The table below lists the calculated outward shift of the neighbours and maximum shift of a host atom of 7 boron vacancies. All values were obtained with PBEsol in VASP 6.6.1.

```
crystal	crystal structure	defect	mean outward shift of neighbours (Å)	max. shift of a host atom (Å)
B	R-3m	B vacancy (6-fold site), cell of 47 atoms	0.0	0.254
BC2N	Pmm2	B vacancy, cell of 31 atoms	0.0	0.110
HfTiBN	R3m	B vacancy, cell of 27 atoms	0.1	0.106
MgBC	P-6m2	B vacancy, cell of 35 atoms	0.2	0.281
AlBN2	P3m1	B vacancy, −1% biaxial strain in the (0001) plane, cell of 35 atoms	0.3	0.380
Al3GaB2N6	Cm	B vacancy (site 2 of 2), cell of 35 atoms	0.4	0.509
Al2GaB3N6	Cm	B vacancy (site 3 of 3), cell of 35 atoms	0.4	0.657
```

The 3 crystals that contain aluminium have a mean outward shift of the neighbours of 0.4 Å, while the others average 0.1 Å. In general, the maximum shift of a host atom is larger where the outward shift of the neighbours is larger, although the trend is not strict. An exception is the B vacancy in HfTiBN: its outward shift of the neighbours is larger than that of the B vacancy in B (0.1 Å against 0.0 Å), yet its maximum shift of a host atom is smaller (0.106 Å against 0.254 Å).